Volume per atom and density of elemental crystals

This table lists the volume per atom and density of 12 elemental crystals, calculated with revTPSS in VASP 6.6.1.

| crystal | structure | volume per atom (Å³) | density (g/cm³) |
|---|---|---|---|
| Ba | fcc | 62.3 | 3.7 |
| Sn | Cmcm | 38.0 | 5.2 |
| Ge | P6_3/mmc | 23.2 | 5.2 |
| Sn | diamond | 35.1 | 5.6 |
| Te | Pm-3m | 31.9 | 6.6 |
| Zr | P6/mmm | 22.6 | 6.7 |
| Sn | Pm-3m | 27.9 | 7.1 |
| In | I4_1/amd | 26.3 | 7.2 |
| Sn | fcc | 26.1 | 7.5 |
| Bi | R-3m | 34.7 | 10.0 |
| Ta | fcc | 18.3 | 16.4 |
| Au | bcc | 17.1 | 19.1 |

In general, a larger volume per atom is accompanied by a lower density, with some exceptions. The tendency does not hold for Bi and Ge. Although the volume per atom of Bi is larger (34.7 Å³ compared with 23.2 Å³), its density, 10.0 g/cm³, is higher than that of Ge, 5.2 g/cm³. Compared with Ge, Bi has a larger volume per atom, yet a higher density. The explanation is its mean atomic mass of 209 u, which exceeds the 73 u of Ge. Values of the volume per atom lie between 17.1 Å³, for Au, and 62.3 Å³, for Ba.